## Calculated minimum direct gap and effective electron mass of crystals that contain selenium

Calculated values of minimum direct gap and effective electron mass are given for 18 crystals that contain selenium. All calculations were carried out in the unnamed code at the r2SCAN level. The geometries are those obtained from an earlier relaxation with PBEsol.

| crystal | minimum direct gap (eV) | electron mass (mₑ) |
|---|---|---|
| Mg5Se2S3 (R3m) | 3.45 | 0.3 |
| Zn2SeS (Cm) | 2.26 | 0.2 |
| AlCuSe2 (R-3m) | 2.13 | 0.4 |
| MgZn4Se4S (R3m) | 2.06 | 0.2 |
| Zn5TeSe2S2 (Imm2) | 1.71 | 0.2 |
| Ga2Se3 (P6_122) | 1.68 | 0.2 |
| ThCdSe3 (Cmcm) | 1.39 | 0.3 |
| Sb4SeS5 (P2_1/m) | 1.39 | 0.5 |
| Bi4SeS5 (P2_1/m) | 1.38 | 0.4 |
| ThZnSe3 (Cmcm) | 1.21 | 0.3 |
| Cd10Se9S (Cm) | 1.11 | 0.1 |
| Al2GaInSe6 (Cm) | 1.08 | 0.2 |
| InCo4AuSe8 (F-43m) | 0.73 | 0.4 |
| Pb3TeSeS (P3m1) | 0.71 | 0.1 |
| ZrHf3Se8 (Amm2) | 0.61 | 0.5 |
| MgPb6Se7 (R-3m) | 0.61 | 0.2 |
| Ge4Sn2Te3Se3 (Cm) | 0.38 | 0.2 |
| ZnCd2HgSe4 (Cm) | 0.34 | 0.1 |

The largest minimum direct gap in the table is found for Mg5Se2S3 (3.45 eV), the smallest for ZnCd2HgSe4 (0.34 eV). In this table, the effective electron mass does not follow the minimum direct gap in any clear way. The average minimum direct gap differs between the 3 crystals that contain magnesium (2.04 eV) and the rest of the table (1.21 eV). Calculations like these leave open whether all of the crystals can be made, and some of them exist only on paper.